# Computed shear modulus, transverse speed of sound, volume per atom and maximum zone-centre phonon frequency without LO shift across crystals of space group Fm-3m

The table below lists the shear modulus, transverse speed of sound, volume per atom and maximum zone-centre phonon frequency without LO shift of 11 crystals of space group Fm-3m. I calculate all values with PET-MAD-S 1.6 in UPET 0.3.1.

| crystal | shear modulus (GPa) | transverse speed of sound (km/s) | volume per atom (Å³) | max. phonon at Γ, no LO shift (cm⁻¹) |
|---|---|---|---|---|
| Pt7Sn | 47.4 | 1.56 | 15.837 | 189.6 |
| Cs2CdPbBr6 | 10.4 | 1.49 | 37.727 | 176.3 |
| Cs2SBrF6 | 7.5 | 1.42 | 21.855 | 610.5 |
| Cs2SnF6 | 18.5 | 2.07 | 21.286 | 551.7 |
| Cs2CdPbCl6 | 11.8 | 1.70 | 32.564 | 284.1 |
| AlRe3 | 60.4 | 1.89 | 14.434 | 314.8 |
| Cs2CdPbI6 | 7.6 | 1.25 | 46.381 | 131.4 |
| InPd7 | 42.3 | 1.91 | 15.393 | 215.2 |
| TaNb3 | 17.0 | 1.27 | 18.224 | 185.5 |
| Cs2CdHgCl6 | 12.1 | 1.64 | 29.650 | 279.4 |
| InAg7 | 25.3 | 1.59 | 17.963 | 159.7 |

Crystals with a larger volume per atom mostly have a lower shear modulus, though not without exception. Compare Cs2CdPbBr6 with Cs2SBrF6. The volume per atom is 37.727 Å³ for Cs2CdPbBr6 and 21.855 Å³ for Cs2SBrF6. The shear modulus is 10.4 GPa and 7.5 GPa. So Cs2CdPbBr6 has the larger volume per atom and yet the higher shear modulus. AlRe3 has the highest shear modulus in the table, 60.4 GPa, and Cs2SBrF6 the lowest, 7.5 GPa. With one element going down a group (Cs2CdPbCl6 11.8 GPa, Cs2CdPbBr6 10.4 GPa, Cs2CdPbI6 7.6 GPa), the shear modulus falls step by step. The crystals that contain caesium (6 of them) have a mean shear modulus of 11.3 GPa, the others one of 38.5 GPa.